# Results for crystals of space group Imm2: formation energy, density and mean nearest-neighbour distance

The table lists the formation energy, density and mean nearest-neighbour distance of 12 crystals of space group Imm2, calculated with PBE in the unnamed plane-wave code. The column for the mean atomic mass is derived from the chemical formula of each crystal.

\begin{tabular}{lrrrr}
\hline
crystal & formation energy (eV/atom) & mean atomic mass (u) & density (g/cm³) & mean nearest-neighbour distance (Å) \\
\hline
Si7C3 & 0.0996 & 23.26 & 2.82 & 1.9109 \\
AlGa2P3 & -0.4985 & 43.23 & 3.44 & 2.3824 \\
Si3Ge10Sn3 & 0.0555 & 72.92 & 4.77 & 2.4754 \\
Ga2InAs2P & -0.3211 & 72.51 & 4.91 & 2.4522 \\
GeSn & 0.0618 & 95.67 & 5.27 & 2.6592 \\
MgCd3HgTe5 & -0.4817 & 120.01 & 5.54 & 2.8530 \\
Zn3CdHgSe5 & -0.5797 & 90.40 & 5.76 & 2.5333 \\
Zn3Cd2O5 & -1.2308 & 50.10 & 5.96 & 2.0420 \\
BaMnPbAs & -0.3643 & 118.60 & 6.87 & 2.9281 \\
PtWSe2S2 & -0.3214 & 100.16 & 7.51 & 2.4302 \\
TaNbP2 & -1.0003 & 83.95 & 8.74 & 2.5382 \\
ScTa3Re2 & -0.1929 & 160.04 & 14.60 & 2.7992 \\
\hline
\end{tabular}

Crystals with a higher density tend to have a higher mean atomic mass as well. Against this tendency, the mean atomic mass of TaNbP2 (83.95 u) is lower than that of MgCd3HgTe5 (120.01 u), even though the density of TaNbP2 (8.74 g/cm³) is higher than that of MgCd3HgTe5 (5.54 g/cm³).

The volume per atom is 36.00 Å³ for MgCd3HgTe5 and 15.95 Å³ for TaNbP2. This difference is large enough to make MgCd3HgTe5 the less dense crystal despite its heavier atoms. Of all entries, ScTa3Re2 has the highest density, at 14.60 g/cm³, and Si7C3 the lowest, at 2.82 g/cm³.

Densities from PBE are usually slightly too low, because the volumes obtained with it are usually slightly larger than measured.